**Table of shear modulus and transverse speed of sound for crystals that contain iridium**

Calculations with PET-OMAD-S in UPET 0.3.1 give the shear modulus and transverse speed of sound of 6 crystals that contain iridium. The table collects the results.

| crystal | structure | shear modulus (GPa) | transverse speed of sound (km/s) |
|---|---|---|---|
| Ta2Pd5Ir5 | P2/m | 131 | 2.7 |
| GaIr | Pnma | 63 | 2.1 |
| CuIr | P4/nmm | 128 | 2.8 |
| CuIr3 | Cu3Au type | 118 | 2.5 |
| Y3AgIr2 | P-3m1 | 39 | 2.0 |
| IrGe | Pnma | 63 | 2.1 |

Of all entries, CuIr has the highest transverse speed of sound (2.8 km/s). At the other end stands Y3AgIr2, with 2.0 km/s. A trend is visible. Crystals with a higher transverse speed of sound mostly show a higher shear modulus. Not every pair follows this. CuIr has a transverse speed of sound of 2.8 km/s, and Ta2Pd5Ir5 one of 2.7 km/s. The shear modulus of CuIr is lower, however, at 128 GPa compared with 131 GPa.